The table lists 15 crystals that contain phosphorus with their minimum optical phonon frequency, Young's modulus and bulk modulus. All values were calculated with MACE-MPA-0 in MACE 0.3.16.

```
crystal,structure,min. optical phonon at Γ (cm⁻¹),Young's modulus (GPa),bulk modulus (GPa)
TaReMo2P4,Pmm2,63,319.3,261
Nb8AsP7,C2,109,271.3,201
BPC2,P222_1,243,264.3,164
FeCo2WP2,Pmc2_1,99,256.9,215
Nb2As3P,C2/m,69,191.3,150
WPO5,P4/nmm,-60,135.4,108
ScRh6AsP3,P-6,54,118.0,181
Al3In3AsP5,Pmm2,54,95.8,82
Al3Ga2As4P,Imm2,63,95.2,79
Ga2In2SbP3,Amm2,46,72.4,62
In5SbP4,I-4,63,66.8,62
Ta2Ag2P3Cl3,Amm2,46,66.3,59
In6AsP5,Cm,41,48.1,53
Ge3Sn3P8,R-3m,-26,46.8,69
BaLiP,P-62m,71,30.6,38
```

- Here bulk modulus and Young's modulus mostly rise together. A higher bulk modulus usually comes with a higher Young's modulus.
- Compare ScRh6AsP3 and Nb2As3P. ScRh6AsP3 has the higher bulk modulus, 181 GPa against 150 GPa. But its Young's modulus, 118.0 GPa, is lower than the 191.3 GPa of Nb2As3P.
- Ge3Sn3P8 and Ta2Ag2P3Cl3 also break the pattern. Ge3Sn3P8 has the higher bulk modulus, at 69 GPa against 59 GPa. Yet its Young's modulus is lower: 46.8 GPa against 66.3 GPa.
- The highest Young's modulus belongs to TaReMo2P4, with 319.3 GPa. The lowest Young's modulus belongs to BaLiP, with 30.6 GPa.

Some frequencies in the table are negative. By convention these are imaginary frequencies. Where one appears, the structure is not stable in this form.